Calculated values of minimum direct gap and electron affinity for 10 sheets that contain magnesium follow. Method: PBEsol. Program: Quantum ESPRESSO.

| crystal | minimum direct gap (eV) | electron affinity (eV) |
|---|---|---|
| CaMg2Br6 | 4.6 | 2.8 |
| MgBi2Se4 | 1.5 | 4.2 |
| MgAl2H8 | 4.6 | 3.3 |
| MgCl2 | 6.0 | 2.2 |
| CaMgCl4 | 5.5 | 2.7 |
| CaMg2I6 | 3.6 | 2.8 |
| MgAl2Se4 | 1.3 | 3.7 |
| Y2MgH8 | 2.7 | 4.0 |
| CaMg2Cl6 | 5.5 | 2.7 |
| MgB2H8 | 5.4 | 3.1 |

Range of the electron affinity: from 2.2 eV for MgCl2 to 4.2 eV for MgBi2Se4. In most cases, the electron affinity is smaller where the minimum direct gap is larger. Compare MgAl2H8 and CaMg2I6: minimum direct gap 4.6 eV against 3.6 eV, electron affinity 3.3 eV against 2.8 eV. Despite the larger minimum direct gap, MgAl2H8 has the larger electron affinity.